Listed below are volume per atom, elastic constant C12 and c-axis phonon-limited resistivity at 300 K of 18 crystals of space group P-6m2 that contain carbon. Every value was calculated with PBEsol using the unnamed plane-wave code.

\begin{tabular}{lrrr}
\hline
crystal & volume per atom (Å³) & C12 (GPa) & c-axis phonon-limited resistivity at 300 K (μΩ cm) \\
\hline
Ta2WCN2 & 10.61 & 262.51 & 395 \\
TiAlWC & 13.19 & 93.05 & 67 \\
Nb5C2N3 & 10.89 & 207.07 & 118 \\
V2W3C5 & 9.82 & 227.32 & 155 \\
TaMo2CN2 & 10.22 & 195.82 & 14 \\
Nb4WC2N3 & 10.69 & 245.51 & 63 \\
TaWCN & 10.53 & 236.21 & 108 \\
NbRuMoC & 13.06 & 162.86 & 54 \\
Ti4InSnC2 & 14.60 & 80.20 & 37 \\
W3Mo2C5 & 10.24 & 225.71 & 12 \\
HfAlWC & 14.43 & 96.89 & 98 \\
TaAlMoC & 13.62 & 86.96 & 66 \\
Nb2SiC & 13.61 & 220.70 & 79 \\
Nb4MoC2N3 & 10.66 & 243.26 & 56 \\
TiNb2CN2 & 10.50 & 190.78 & 43 \\
Ti4InGeC2 & 13.84 & 81.52 & 36 \\
MgTi4InC2 & 14.92 & 75.35 & 116 \\
Mo2AlC & 12.88 & 186.48 & 88 \\
\hline
\end{tabular}

The volume per atom is largest for MgTi4InC2 (14.92 Å³) and smallest for V2W3C5 (9.82 Å³). A tendency is clear: where the elastic constant C12 is higher, the volume per atom is mostly smaller.

Against the trend, the volume per atom of Nb4WC2N3 (10.69 Å³) is larger than that of TaMo2CN2 (10.22 Å³), even though the elastic constant C12 of Nb4WC2N3 is higher, 245.51 GPa against 195.82 GPa. Taking the 3 crystals that contain indium as one group, their mean volume per atom is 14.45 Å³, against 11.66 Å³ for the rest.